For 13 crystals of three elements we calculated the effective electron mass and minimum direct gap with r2SCAN, using VASP 6.6.1, and the results are collected in the table below. The geometries used here come from earlier relaxations with PBE.

| crystal | electron mass (mₑ) | minimum direct gap (eV) |
|---|---|---|
| Al3Sb2As (P3m1) | 0.123 | 0.736 |
| Ga4InN5 (R3m) | 0.117 | 0.855 |
| Al8P7N (R3m) | 0.376 | 1.138 |
| YBiO4 (I4_1/amd) | 0.274 | 1.237 |
| Be2HgS3 (P6_3mc) | 0.275 | 1.367 |
| BaSnO3 (cubic perovskite) | 0.163 | 1.515 |
| Ag3I2Br (P-3m1) | 0.193 | 1.534 |
| KAgO (I4/mmm) | 0.630 | 1.925 |
| Mg3PbS4 (R3m) | 0.826 | 1.972 |
| SnSiO4 (P-3m1) | 0.475 | 2.217 |
| ScInO3 (R32) | 0.365 | 3.604 |
| LuYO3 (P-3m1) | 0.839 | 4.876 |
| Na5LiF6 (P-3m1) | 0.636 | 7.055 |

The effective electron mass and the minimum direct gap broadly rise together: a larger effective electron mass usually comes with a larger minimum direct gap. A counterexample is Al8P7N, whose effective electron mass (0.376 mₑ) is larger than that of Ag3I2Br (0.193 mₑ) but whose minimum direct gap (1.138 eV) is smaller than the value for Ag3I2Br (1.534 eV). A similar effective electron mass, 0.826 mₑ for Mg3PbS4 and 0.839 mₑ for LuYO3, does not mean a similar minimum direct gap here: the values are 1.972 eV and 4.876 eV.